Calculated densities of states near the Fermi level for crystals of space group P-3m1 that contain carbon

We calculated the densities of states near the Fermi level of 7 crystals of space group P-3m1 that contain carbon with WC, using FLEUR MaX-R8.1, and collect the values below. The crystal structures had been relaxed with PBE before these calculations. Unlike the other columns, the mean atomic mass comes from the formula and not from the calculations.

| crystal | DOS within 0.2 eV of the Fermi level (states/eV per atom) | mean atomic mass (u) |
|---|---|---|
| Ta2VC3 | 0.40 | 74.81 |
| Cr2CN | 0.89 | 32.50 |
| Hf3CN2 | 0.27 | 95.92 |
| HfTa2C3 | 0.27 | 96.07 |
| Zr2HfC3 | 0.15 | 66.16 |
| TiTa2C3 | 0.31 | 74.30 |
| HfTi2C3 | 0.15 | 51.71 |

The 4 crystals that contain hafnium have a mean density of states near the Fermi level of 0.21 states/eV per atom, the others one of 0.53 states/eV per atom. Across the table, the density of states near the Fermi level and the mean atomic mass vary without a clear connection.